**Crystals that contain silicon compared by elastic constant C12, elastic constant C13, mean nearest-neighbour distance and basal-plane thermal expansion coefficient at 300 K**

The table below lists the elastic constant C12, elastic constant C13, mean nearest-neighbour distance and basal-plane thermal expansion coefficient at 300 K of 9 crystals that contain silicon, all calculated with PET-OMAD-S in UPET 0.3.1.

| crystal | structure | C12 (GPa) | C13 (GPa) | mean nearest-neighbour distance (Å) | basal-plane thermal expansion coefficient at 300 K (×10⁻⁶/K) |
|---|---|---|---|---|---|
| SiO2 | rutile | 191 | 180 | 1.77 | 6.12 |
| CaGaSiH | P3m1 | 44 | 27 | 2.07 | 5.37 |
| Si5Sn | P3m1 | 49 | 43 | 2.39 | 2.00 |
| Si3Sn | R3m | 46 | 41 | 2.43 | 2.95 |
| CoRuSi2 | P4/mmm | 195 | 156 | 2.43 | 13.31 |
| Si2Sn | P3m1 | 43 | 36 | 2.47 | 3.42 |
| TiSiSe | P4/nmm | 95 | 75 | 2.57 | 11.75 |
| CaSi2 | R-3m | 41 | 26 | 2.62 | 5.94 |
| NaInSi | P4/nmm | 32 | 18 | 2.87 | 25.07 |

The elastic constant C13 ranges from 18 GPa for NaInSi up to 180 GPa for SiO2. As a rule of thumb, the elastic constant C12 follows the elastic constant C13 here. A crystal whose elastic constant C13 is higher mostly has an elastic constant C12 that is higher. The tendency does not hold everywhere. Compared with CoRuSi2, SiO2 has a higher elastic constant C13 (180 GPa against 156 GPa) but a lower elastic constant C12 (191 GPa against 195 GPa).